Computed distance to the site's neighbours, maximum gap near the Fermi level and change in volume per atom for point defects in crystals that contain lithium

The following table contains the distance to the site's neighbours, maximum gap near the Fermi level and change in volume per atom of 6 point defects in crystals that contain lithium. These values were obtained by calculation with r2SCAN+D4, run in the unnamed plane-wave code.

```
crystal  crystal structure                      defect  mean distance to neighbours (Å)  max. gap near the Fermi level (eV)  change in volume (%)
LiO               P6_3/mmc   K-doped, cell of 32 atoms                             2.29                                2.59                 11.53
LiC2O2                C2/m   P-doped, cell of 50 atoms                             1.52                                1.16                  3.34
Li2O          antifluorite   K-doped, cell of 48 atoms                             2.33                                5.76                  6.45
Li4HN               I4_1/a   O-doped, cell of 60 atoms                             2.06                                2.48                 -0.36
LiAuS                 Fddd  Zn-doped, cell of 24 atoms                             2.37                                1.60                 -0.47
LiAlO2            P4_12_12                      25% Mg                             2.03                                4.72                  6.19
```

Of the crystals in the table, K-doped Li2O had the largest maximum gap near the Fermi level, at 5.76 eV, and P-doped LiC2O2 the smallest, at 1.16 eV. Crystals with a larger maximum gap near the Fermi level tended to have a larger change in volume per atom as well. Compared with K-doped LiO, K-doped Li2O had a larger maximum gap near the Fermi level, 5.76 eV against 2.59 eV, and yet a smaller change in volume per atom, 6.45 % against 11.53 %, contrary to the tendency.